The table lists mean nearest-neighbour distance and minimum direct gap for 8 films that contain nitrogen, all calculated with PBEsol in VASP.

| crystal | crystal structure | film | mean nearest-neighbour distance (Å) | minimum direct gap (eV) |
|---|---|---|---|---|
| Si2N2O(110) | Cmc2_1 | 9.4 Å | 1.6558 | 3.8 |
| KCSN(010) | Pbcm | 9.9 Å | 1.7043 | 4.2 |
| Si4PN3O2(110) | – | 9 Å, P at the surface | 1.7076 | 2.0 |
| GaAlN2(010) | Cm | 6.3 Å | 1.8422 | 2.3 |
| Ga4SbAsN2(11-20) | – | 7 Å, Sb at the surface | 2.0533 | 0.6 |
| Sc4AlN5(110) | I4/mmm | 4.4 Å | 2.0664 | 0.7 |
| In2PN(100) | Pmn2_1 | 3.8 Å | 2.1770 | 1.7 |
| ScGaIn2N4(010) | – | 9 Å, Ga at the surface | 2.1949 | 0.4 |

A tendency showed between minimum direct gap and mean nearest-neighbour distance: as one rose, the other mostly fell. Against this tendency, In2PN(100) had a larger minimum direct gap than Ga4SbAsN2(11-20) (1.7 eV and 0.6 eV) but a larger mean nearest-neighbour distance (2.1770 Å and 2.0533 Å). In mean nearest-neighbour distance, the table spanned 1.6558 Å (Si2N2O(110)) to 2.1949 Å (ScGaIn2N4(010)).